**Table of maximum atomic spin moment and volume per atom for crystals of space group R3m**

Calculated data: maximum atomic spin moment and volume per atom of 18 crystals of space group R3m. Method: PBE. Program: VASP.

```
crystal,max. spin moment of an atom (μB),volume per atom (Å³)
MnCdTe2,4.3,34.1
SrEuTeSe,6.6,33.0
K2MoBr3Cl3,1.7,30.8
Na2MoBr3Cl3,1.7,30.7
ScZr4Ni5Sn5,0.0,19.4
Ni3CuSnP10,0.0,16.9
Ti13Ta9Ni8,0.0,16.0
Ti13Cr8Al9,3.0,15.6
Y4Fe9Si5,1.7,14.7
Y3VCo8,1.3,14.6
Ca2MgCo9,1.7,14.2
LuCrFeO4,3.7,12.3
Zn4CuO5,0.3,12.3
Fe3PO7,4.0,12.2
LiFe3Co3Si3Ge,1.8,11.8
NaFe4BiO8,3.7,11.8
AlCoNi2,1.3,11.6
Mn20Ni3C6,2.9,9.7
```

Volume per atom ranges from 9.7 Å³ for Mn20Ni3C6 to 34.1 Å³ for MnCdTe2. There is no clear link between volume per atom and maximum atomic spin moment here. Zn4CuO5 and Fe3PO7 have nearly the same volume per atom, 12.3 Å³ and 12.2 Å³. Their maximum atomic spin moment differs clearly: 0.3 μB for Zn4CuO5, 4.0 μB for Fe3PO7.